## Films with (001) faces: density of states near the Fermi level and work function

For each of 6 films with (001) faces, density of states near the Fermi level and work function are given. These were obtained with RPBE, run in Quantum ESPRESSO. The crystal structures had been relaxed with a different method, PBEsol, before these calculations.

\begin{tabular}{lrrrr}
\hline
crystal & crystal structure & film & DOS within 0.2 eV of the Fermi level (states/eV per atom) & work function (eV) \\
\hline
Pt(001) & fcc & 5.9 Å & 1.8 & 5.496 \\
PtSi(001) & Pnma & 11.9 Å & 0.3 & 4.633 \\
NiSi(001) & Pnma & 11.0 Å & 0.4 & 4.283 \\
Ta2C(001) & Pbcn & 10.7 Å & 0.5 & 3.445 \\
Ti3CN2(001) & I4/mmm & 12.7 Å & 0.4 & 2.727 \\
TiN(001) & rock salt & 4.2 Å & 0.6 & 2.423 \\
\hline
\end{tabular}

Pt(001) has the highest density of states near the Fermi level in the table, at 1.8 states/eV per atom. PtSi(001) has the lowest, at 0.3 states/eV per atom. In this table, the work function does not follow the density of states near the Fermi level in any clear way.